Maximum atomic spin moment and density of states near the Fermi level of point defects in crystals that contain cobalt: calculated values

Please find below the maximum atomic spin moment and density of states near the Fermi level of 14 point defects in crystals that contain cobalt, which I calculated with r2SCAN in the unnamed plane-wave code.

| crystal | crystal structure | defect | max. spin moment of an atom (μB) | DOS within 0.4 eV of the Fermi level (states/eV per atom) |
|---|---|---|---|---|
| CoRu6Mo3 | P3m1 | 11.1% Cr | 2.259 | 0.936 |
| Co3CuN | Pm-3m | Cu vacancy, cell of 34 atoms | 1.693 | 0.488 |
| CoPt | P4/mmm | Ru-doped, cell of 32 atoms | 2.199 | 0.835 |
| FeCo2Ge | Heusler | Si-doped, cell of 32 atoms | 3.155 | 0.250 |
| CoRu | P3m1 | 6.25% Ni | 1.930 | 1.053 |
| TaNb3Co8 | R3m | 12.5% Fe | 2.588 | 1.062 |
| CoSi | CsCl type | 3.12% Zn | 0.972 | 0.514 |
| Ta4Co2N | Fd-3m | H interstitial, cell of 29 atoms | 1.258 | 0.591 |
| MnCo2Sn | Heusler | Bi-doped, cell of 32 atoms | 3.505 | 0.501 |
| Co5Ir5Ru2 | P3m1 | 20% Pt | 2.101 | 0.944 |
| Co9Ge4B2 | I-42m | H interstitial, cell of 31 atoms | 0.988 | 0.477 |
| Co | hcp | middle pair of Sb dopants, cell of 36 atoms | 1.907 | 0.819 |
| Co2B | I4/mcm | 12.5% P | 1.468 | 0.700 |
| TaCo4Ir | F-43m | Fe-doped, cell of 24 atoms | 2.858 | 0.922 |

In this table, the maximum atomic spin moment and the density of states near the Fermi level do not appear to be related in any clear way. Of the crystals in the table, Bi-doped MnCo2Sn has the largest maximum atomic spin moment, at 3.505 μB, and CoSi with 3.12% Zn has the smallest maximum atomic spin moment, at 0.972 μB.